### Band gaps of crystals of space group P3m1 that contain carbon

In this section we look at 10 crystals of space group P3m1 that contain carbon, whose band gaps were calculated with PBE in CP2K 2026.2 and are given in the table below. The crystal structures used here had been relaxed beforehand with PBEsol. We should add that the mean atomic mass does not come from the calculations, since it is fixed by the chemical formula alone.

| crystal | band gap (eV) | mean atomic mass (u) |
|---|---|---|
| Hf6Ge7Pb2C | 0.00 | 125.36 |
| GeSnPbC | 0.00 | 102.64 |
| TaGeSnC | 0.00 | 96.08 |
| GeSn3C2 | 0.00 | 75.46 |
| RuMo3CN3 | 0.00 | 55.37 |
| Si2PbC3 | 0.39 | 49.90 |
| HfSi3C4 | 0.94 | 38.85 |
| ZrSi3C4 | 0.52 | 27.94 |
| Si5SnC6 | 1.04 | 27.60 |
| TiSi3C4 | 1.10 | 22.52 |

Along TiSi3C4 1.10 eV, ZrSi3C4 0.52 eV, HfSi3C4 0.94 eV, where only one element changes and it descends its group, the band gap shows no consistent rise or fall. The table suggests that the band gap generally runs against the mean atomic mass: crystals whose mean atomic mass is higher mostly have a band gap that is smaller.

HfSi3C4 is one case that doesn't fit. Its mean atomic mass of 38.85 u is higher than the 27.94 u of ZrSi3C4. Its band gap of 0.94 eV is larger than the 0.52 eV of ZrSi3C4. Although the mean atomic mass of ZrSi3C4, 27.94 u, is close to that of Si5SnC6, 27.60 u, the band gap of the two is clearly different: 0.52 eV against 1.04 eV. Splitting the table into the 5 crystals that contain silicon and those that do not, we find mean values of the band gap of 0.80 eV and 0.00 eV respectively.